### Formation energy, transverse speed of sound and estimated Vickers hardness computed for crystals of space group Cm

Below are calculated values of the formation energy, transverse speed of sound and estimated Vickers hardness for 7 crystals of space group Cm, obtained with r2SCAN in VASP. Unlike the other columns, the mean atomic mass comes straight from the chemical formula and was not calculated.

| crystal | formation energy (eV/atom) | transverse speed of sound (km/s) | mean atomic mass (u) | estimated Vickers hardness (GPa) |
|---|---|---|---|---|
| B3SbAsP | -0.03 | 5.02 | 43.3 | 19.2 |
| SiGe | 0.01 | 4.02 | 50.4 | 9.5 |
| Al3SbAsP | -0.49 | 3.45 | 51.4 | 6.4 |
| Ga3SbAsP | -0.37 | 2.98 | 72.8 | 6.8 |
| AlGa3Sb4 | -0.22 | 2.56 | 90.4 | 5.1 |
| In3SbAsP | -0.31 | 2.29 | 95.4 | 4.2 |
| AlGa2InSb4 | -0.23 | 2.42 | 96.0 | 4.6 |

There is a general tendency for the transverse speed of sound to be higher where the estimated Vickers hardness is higher. A counterexample is Ga3SbAsP, whose estimated Vickers hardness (6.8 GPa) is higher than that of Al3SbAsP (6.4 GPa) but whose transverse speed of sound (2.98 km/s) is lower than the value for Al3SbAsP (3.45 km/s). For the 3 crystals that contain gallium, the mean transverse speed of sound comes to 2.65 km/s, and for the rest it comes to 3.69 km/s.